# Mean nearest-neighbour distance and surface energy of films that contain gallium from calculation

All values of mean nearest-neighbour distance and surface energy in the table refer to 7 films that contain gallium and were computed with MACE at the MACE-MPA-0 level.

| crystal | crystal structure | film | mean nearest-neighbour distance (Å) | surface energy (J/m²) |
|---|---|---|---|---|
| AlGaIn2Sb4(11-20) | P3m1 | 4.5 Å | 2.71 | 0.35 |
| GaBP2(11-20) | R3m | 5.2 Å | 2.03 | 0.51 |
| Ga3AlAs4(010) | Cm | 6.1 Å | 2.45 | 0.60 |
| LiGa2Ru(110) | Heusler | 8.6 Å | 2.56 | 0.88 |
| Ga2O3(0001) | R-3c | 6.8 Å | 1.88 | 0.90 |
| MgGaInO4(11-20) | R3m | 8.4 Å | 1.98 | 1.08 |
| Ga2InN3(010) | Imm2 | 10.0 Å | 1.95 | 1.46 |

Among the crystals in the table, Ga2InN3(010) has the highest surface energy (1.46 J/m²), whereas AlGaIn2Sb4(11-20) has the lowest (0.35 J/m²). In general, a larger mean nearest-neighbour distance goes along with a lower surface energy in this set. Not all pairs follow the trend. For LiGa2Ru(110), the mean nearest-neighbour distance is larger than for GaBP2(11-20) (2.56 Å against 2.03 Å), while the surface energy of LiGa2Ru(110) (0.88 J/m²) is higher than that of GaBP2(11-20) (0.51 J/m²).